Values of band gaps for crystals with the half-Heusler structure

Calculated band gaps are given here for 17 crystals with the half-Heusler structure. The method is HSE06, and the program is VASP 6.6.1. The structures used here come from an earlier relaxation with r2SCAN. The mean atomic mass is not a calculated result. It follows from the formula.

| crystal | band gap (eV) | mean atomic mass (u) |
|---|---|---|
| ScPdP | 0.95 | 61 |
| ZrPdGe | 0.89 | 90 |
| TaTlPt | 1.34 | 193 |
| NbTlPt | 1.12 | 164 |
| ScPdSb | 0.48 | 91 |
| HfRhAs | 1.05 | 119 |
| TaAlPt | 1.21 | 134 |
| TaIrGe | 1.65 | 149 |
| BaSrGe | 0.57 | 99 |
| HfRhSb | 1.50 | 134 |
| LiAlC | 1.56 | 15 |
| LiZnP | 1.90 | 34 |
| LiZnN | 1.91 | 29 |
| NaSrAs | 1.99 | 62 |
| ZrPtGe | 1.58 | 120 |
| ScNiBi | 0.28 | 104 |
| NbRhSn | 1.33 | 105 |

The band gap ranges from 0.28 eV for ScNiBi to 1.99 eV for NaSrAs. Sorting the table by the mean atomic mass does not bring the band gaps into any clear order.